For 12 films that contain zinc, work function, surface energy and density of states near the Fermi level were computed. The method was PBE, and the program was VASP 6.6.1. The table shows the results.

| crystal | crystal structure | film | work function (eV) | surface energy (J/m²) | DOS within 0.2 eV of the Fermi level (states/eV per atom) |
|---|---|---|---|---|---|
| Na2Zn(101) | I4/mcm | 11.2 Å | 2.735 | 0.276 | 0.49 |
| ZnAuGe2(010) | Pmn2_1 | 13.0 Å | 4.267 | 0.411 | 0.33 |
| ZnCd(11-20) | WC type | 7.3 Å | 4.004 | 0.427 | 0.45 |
| ZnGa8Pt(010) | C222 | 17.3 Å | 4.025 | 0.575 | 0.36 |
| ZnPtSn2(10-10) | P-3m1 | 7.6 Å | 4.202 | 0.660 | 0.61 |
| Mg4ZnPd(100) | C2/m | 20.2 Å | 3.208 | 0.739 | 0.35 |
| Zn2Al5(100) | C2/m | 14.1 Å | 4.115 | 0.744 | 0.38 |
| La2ZnAu(110) | P4/mmm | 5.4 Å | 2.796 | 0.801 | 1.44 |
| LaZnNiSi(100) | Cmmm | 8.3 Å | 3.642 | 1.073 | 0.62 |
| Zn2NiCu(110) | P4/mmm | 5.8 Å | 4.438 | 1.335 | 0.51 |
| Ti2ZnSi(110) | Pmmm | 9.0 Å | 4.484 | 1.581 | 1.06 |
| Nb3ZnNi(110) | I4mm | 7.0 Å | 4.489 | 1.860 | 1.03 |

Crystals with a higher surface energy mostly have a higher density of states near the Fermi level as well. Mg4ZnPd(100) does not follow this. Its surface energy is higher than that of Na2Zn(101), 0.739 J/m² against 0.276 J/m². Yet its density of states near the Fermi level is lower: 0.35 states/eV per atom against 0.49 states/eV per atom. A further exception follows. Zn2Al5(100) has a higher surface energy than ZnPtSn2(10-10) (0.744 J/m² against 0.660 J/m²). Its density of states near the Fermi level is lower (0.38 states/eV per atom against 0.61 states/eV per atom). La2ZnAu(110) has the highest density of states near the Fermi level in the table, 1.44 states/eV per atom. The lowest density of states near the Fermi level belongs to ZnAuGe2(010), with 0.33 states/eV per atom.